Crystals that contain arsenic: minimum optical phonon frequency and Young's modulus

Calculations with PET-OMAD-S in UPET supplied the minimum optical phonon frequency and Young's modulus shown for the 14 crystals that contain arsenic in this table.

| crystal | structure | min. optical phonon at Γ (cm⁻¹) | Young's modulus (GPa) |
|---|---|---|---|
| Li2TaAsO6 | P4/m | -219 | 276.6 |
| Ga4In3As7 | R3m | 26 | 75.9 |
| Ga3In2As4P | R3m | 34 | 80.2 |
| AlIn6As7 | I-4m2 | 35 | 67.8 |
| In2AgAsSe2 | I-4m2 | 37 | 46.6 |
| BaZnPdAs2 | C2/m | 39 | 61.2 |
| SrAg4SbAs | R3m | 50 | 35.3 |
| GaIn2As3 | I-4m2 | 50 | 71.4 |
| Al4As3P | R3m | 56 | 95.4 |
| Ba2AsCl | R-3m | 72 | 39.3 |
| Hf3Cu4As2 | P-62m | 82 | 148.9 |
| Cu6AsP | P4/mmm | 83 | 103.4 |
| TaNbAsP | Cm | 92 | 235.8 |
| Al6AsP5 | C222 | 104 | 106.1 |

The minimum optical phonon frequency ranges from -219 cm⁻¹ for Li2TaAsO6 to 104 cm⁻¹ for Al6AsP5. The Young's modulus and the minimum optical phonon frequency show no clear relation in this table.

The negative frequencies in the table should be read as imaginary ones. They show that the structure, in the form considered here, is not stable. It should be kept in mind that calculations like these cannot tell whether all of the crystals are realisable, and some have never been made.